Calculated values: density of states near the Fermi level, mean nearest-neighbour distance and density of crystals that contain germanium

The following 9 crystals that contain germanium are shown with density of states near the Fermi level, mean nearest-neighbour distance and density. The calculations used PBE and were run in CP2K.

```
crystal                DOS within 0.2 eV of the Fermi level (states/eV per atom)  mean nearest-neighbour distance (Å)  density (g/cm³)
Si3Ge3SnC (Amm2)                                                            0.25                                 2.25              4.7
CaCo2Ge2 (I4/mmm)                                                           0.47                                 2.50              6.1
NiSiGe (half-Heusler)                                                       0.35                                 2.43              6.0
Zr2ZnNiGe2 (Immm)                                                           0.42                                 2.65              7.5
ZrGe (rock salt)                                                            0.25                                 2.75              6.6
GeSnPb2 (P3m1)                                                              0.39                                 2.85              6.8
Si3Ge2PbC2 (P3m1)                                                           0.21                                 2.20              5.7
AuRuGe2 (Pmn2_1)                                                            0.35                                 2.51             10.8
Pt2Ge3 (P-3m1)                                                              0.49                                 2.60             10.9
```

The density of states near the Fermi level is highest for Pt2Ge3 (0.49 states/eV per atom) and lowest for Si3Ge2PbC2 (0.21 states/eV per atom). The density and the density of states near the Fermi level tend to go together. A higher density usually comes with a higher density of states near the Fermi level.

An exception is AuRuGe2. It has a higher density than CaCo2Ge2 (10.8 g/cm³ and 6.1 g/cm³), yet a lower density of states near the Fermi level (0.35 states/eV per atom and 0.47 states/eV per atom). ZrGe against NiSiGe is a further exception. For ZrGe the density is 6.6 g/cm³, for NiSiGe it is 6.0 g/cm³, so ZrGe has the higher density. The density of states near the Fermi level of ZrGe is 0.25 states/eV per atom, which is lower than 0.35 states/eV per atom. AuRuGe2 and Pt2Ge3 have nearly the same density, 10.8 g/cm³ and 10.9 g/cm³. Their density of states near the Fermi level differs clearly, 0.35 states/eV per atom against 0.49 states/eV per atom.

Measured volumes are usually slightly smaller than those from PBE. Measured densities are correspondingly slightly higher.